Each of the 8 crystals of three elements in the table was calculated with PBEsol in Quantum ESPRESSO 7.5, and the rows give the resulting effective electron mass, density and minimum direct gap.

| crystal | electron mass (mₑ) | density (g/cm³) | minimum direct gap (eV) |
|---|---|---|---|
| PtSn3S8 (R-3m) | 0.5 | 4.94 | 0.954 |
| TaRuAs (half-Heusler) | 0.3 | 11.50 | 0.999 |
| BaCu2O2 (I4_1/amd) | 0.3 | 6.11 | 1.265 |
| KTlO (C2/m) | 0.4 | 6.32 | 1.733 |
| GaBiO3 (cubic perovskite) | 0.2 | 9.50 | 1.891 |
| Si2GeN4 (R3m) | 0.4 | 4.97 | 2.609 |
| BaB2S4 (Cc) | 1.2 | 3.29 | 2.637 |
| ZnBeS2 (I-42d) | 0.4 | 3.49 | 2.974 |

In most pairs of crystals, the one with the higher density has the smaller effective electron mass. Compare PtSn3S8 with ZnBeS2: although PtSn3S8 has the higher density, 4.94 g/cm³ as opposed to 3.49 g/cm³, its effective electron mass (0.5 mₑ) is larger than that of ZnBeS2 (0.4 mₑ). The density spans from 3.29 g/cm³ for BaB2S4 to 11.50 g/cm³ for TaRuAs.